### Results for crystals of space group Cm: longitudinal speed of sound, Poisson's ratio and minimum optical phonon frequency

Using VASP 6.6.1 at the PBE level, I obtained the longitudinal speed of sound, Poisson's ratio and minimum optical phonon frequency of 10 crystals of space group Cm, as listed below.

```
crystal      longitudinal speed of sound (km/s)  Poisson's ratio  min. optical phonon at Γ (cm⁻¹)
Zn2Hg3Te4Se                                 3.0             0.32                            21.74
Al2InBi2As                                  3.5             0.27                            30.09
In3SbAsP                                    3.9             0.28                            45.11
Al2InSb2As                                  4.4             0.26                            49.54
Ga4SbAs2P                                   4.7             0.23                            51.17
Ga5InP6                                     5.7             0.24                            58.65
GeSnS2                                      3.7             0.24                            73.09
Al5GaAs4P2                                  6.1             0.25                            78.43
Al2InAsP2                                   5.8             0.26                            79.45
VMoH                                        6.5             0.33                           155.53
```

In this table VMoH has the highest minimum optical phonon frequency, 155.53 cm⁻¹, and Zn2Hg3Te4Se the lowest, 21.74 cm⁻¹. Crystals with a higher longitudinal speed of sound mostly have a higher minimum optical phonon frequency as well. Not every pair follows this. For Al2InSb2As the longitudinal speed of sound is 4.4 km/s and for GeSnS2 it is 3.7 km/s, so Al2InSb2As has the higher longitudinal speed of sound, yet the minimum optical phonon frequency of Al2InSb2As, 49.54 cm⁻¹, is lower than that of GeSnS2, 73.09 cm⁻¹.